# Computed band gap on the k-point mesh and maximum atomic spin moment of crystals of space group Imm2

For 14 crystals of space group Imm2 I calculated the band gap on the k-point mesh and maximum atomic spin moment with r2SCAN, running the calculations in VASP. The results are in the table that follows. For the structures themselves I relied on a prior relaxation with PBE+U. Gaps under 0.1 eV are given as zero.

| crystal | gap on the k-point mesh (eV) | max. spin moment of an atom (μB) |
|---|---|---|
| Cs2Fe2As2O7 | 2.41 | 3.95 |
| Sr4TiCr2O10 | 0.00 | 2.02 |
| TaNbFe2O8 | 1.66 | 4.11 |
| BaMnGa4O8 | 1.95 | 4.59 |
| CsMnAlO4 | 0.00 | 2.81 |
| Nb2V2Pt4O13 | 0.00 | 0.99 |
| Rb2Fe2As2O7 | 2.34 | 3.95 |
| CsZrFeO4 | 2.89 | 3.96 |
| Cs2Mn2Sb2O7 | 0.00 | 3.73 |
| MnCr4FeO8 | 0.57 | 4.44 |
| Nb2VFeO8 | 0.37 | 4.10 |
| BaLu2V2O7 | 0.00 | 1.80 |
| VTlCu6O8 | 0.00 | 3.28 |
| Sr2CaV2O6 | 0.00 | 1.81 |

Crystals with a larger maximum atomic spin moment mostly have a larger band gap on the k-point mesh as well. Compare MnCr4FeO8 with Cs2Fe2As2O7. Although MnCr4FeO8 has the larger maximum atomic spin moment, 4.44 μB against 3.95 μB, its band gap on the k-point mesh of 0.57 eV is smaller than that of Cs2Fe2As2O7, 2.41 eV. Of all the crystals here, BaMnGa4O8 has the largest maximum atomic spin moment (4.59 μB), while Nb2V2Pt4O13 has the smallest (0.99 μB). The maximum atomic spin moment of TaNbFe2O8 (4.11 μB) is close to that of Nb2VFeO8 (4.10 μB). Their band gaps on the k-point mesh, however, differ clearly, at 1.66 eV and 0.37 eV. The 6 crystals that contain iron have a mean maximum atomic spin moment of 4.08 μB, the others one of 2.63 μB.